## Computed transverse speed of sound, Poisson's ratio, longitudinal speed of sound and shear modulus for crystals of space group Pm-3m

We report the calculated transverse speed of sound, Poisson's ratio, longitudinal speed of sound and shear modulus of 19 crystals of space group Pm-3m. All values come from PBEsol runs in VASP 6.6.1.

```
crystal   transverse speed of sound (km/s)  Poisson's ratio  longitudinal speed of sound (km/s)  shear modulus (GPa)
Sr3SiO                                3.17           0.1893                               5.126                 41.2
KB6                                   6.63           0.2024                              10.850                102.1
SrMg3O4                               4.78           0.2179                               7.957                 89.5
Ca3AsF3                               3.43           0.2195                               5.717                 32.6
Ca4Se3O                               3.23           0.2230                               5.416                 39.0
Mg4TeS3                               3.67           0.2260                               6.169                 45.6
Ti3AlC                                5.04           0.2271                               8.486                108.5
Sr4Se3O                               2.67           0.2306                               4.507                 32.6
Mg3PbS4                               3.19           0.2442                               5.476                 43.0
Sc3GeSn                               3.01           0.2509                               5.212                 40.1
Ca3ZnSe4                              2.72           0.2546                               4.743                 32.3
Al4P3N                                4.82           0.2553                               8.406                 72.6
Mg3CdO4                               4.30           0.2561                               7.506                 90.0
MgCo3C                                4.28           0.2595                               7.518                125.3
Na8S3O                                2.94           0.2711                               5.244                 17.1
Rb4ClF3                               1.86           0.2799                               3.361                 11.8
Cs3KCl4                               1.52           0.2985                               2.839                  7.1
YB6                                   4.61           0.3039                               8.689                 80.1
YAg3B                                 2.04           0.3649                               4.417                 33.8
```

In most cases, the longitudinal speed of sound is higher where the transverse speed of sound is higher. The trend does not hold for Sr3SiO and Na8S3O. Although the transverse speed of sound of Sr3SiO is higher (3.17 km/s versus 2.94 km/s), its longitudinal speed of sound, 5.126 km/s, is lower than that of Na8S3O, 5.244 km/s. Likewise, Al4P3N combines a higher transverse speed of sound than YB6 (4.82 km/s vs. 4.61 km/s) with a lower longitudinal speed of sound (8.406 km/s vs. 8.689 km/s). The 3 crystals that contain boron have a mean longitudinal speed of sound of 7.985 km/s, the others one of 5.855 km/s.